Below are maximum gap near the Fermi level, distance to the site's neighbours and change in volume per atom for 7 point defects in crystals that contain nickel. The values come from r2SCAN calculations run in VASP.

```
crystal	crystal structure	defect	max. gap near the Fermi level (eV)	mean distance to neighbours (Å)	change in volume (%)
KNiPS4	P4_2/mnm	Ba-doped, cell of 28 atoms	0.30	3.31	-0.756
MgTiNi2Sb2	I-42d	25% Te	0.42	2.83	0.510
Sr2NiWO6	I4/m	Fe-doped, cell of 40 atoms	0.45	2.02	-0.234
HfNiSn	half-Heusler	In-doped, cell of 24 atoms	0.45	2.65	0.333
CsNiCl3	P6_3/mmc	16.7% Cu	1.37	2.44	0.437
NiF2	rutile	Fe-doped, cell of 24 atoms	1.93	2.05	1.060
NiCO3	R-3c	Zn-doped, cell of 40 atoms	2.88	2.10	0.709
```

Of all entries, Zn-doped NiCO3 shows the largest maximum gap near the Fermi level (2.88 eV) and Ba-doped KNiPS4 the smallest (0.30 eV). Maximum gap near the Fermi level and change in volume per atom tend to rise together. A larger maximum gap near the Fermi level usually comes with a larger change in volume per atom. The tendency does not always hold. For Fe-doped Sr2NiWO6, the maximum gap near the Fermi level is larger than for MgTiNi2Sb2 with 25% Te (0.45 eV against 0.42 eV), and still its change in volume per atom is smaller (-0.234 % against 0.510 %).